**Point defects in crystals that contain selenium: density of states near the Fermi level and distance to the site's neighbours**

The table gives calculated density of states near the Fermi level and distance to the site's neighbours for 8 point defects in crystals that contain selenium. The calculations were done in tblite 0.8.0 at the GFN1-xTB level.

| crystal | crystal structure | defect | DOS within 0.4 eV of the Fermi level (states/eV per atom) | mean distance to neighbours (Å) |
|---|---|---|---|---|
| NbSe2 | – | 7.14% P, sheet | 0.9 | 2.394 |
| TiSe2 | – | 25% Sc, sheet | 1.0 | 2.513 |
| ZrTiSe4 | – | 25% Al, sheet | 0.9 | 2.519 |
| NbMoSe4 | – | 25% Ga, sheet | 0.6 | 2.595 |
| PtSeS | – | 14.3% Bi, sheet | 0.3 | 2.674 |
| NbSeS | – | 8.33% Bi, sheet | 0.9 | 2.693 |
| PtSe2 | – | 14.3% Bi, sheet | 0.3 | 2.750 |
| TaWMo2Se8 | Pmm2 | Sb-doped, cell of 24 atoms | 0.4 | 2.863 |

Most of the time, the crystals whose distance to the site's neighbours is larger are the ones whose density of states near the Fermi level is lower. NbSeS with 8.33% Bi and NbMoSe4 with 25% Ga depart from this pattern. The distance to the site's neighbours is larger for NbSeS with 8.33% Bi (2.693 Å) than for NbMoSe4 with 25% Ga (2.595 Å), yet the density of states near the Fermi level of NbSeS with 8.33% Bi, at 0.9 states/eV per atom, is higher than the 0.6 states/eV per atom found for NbMoSe4 with 25% Ga.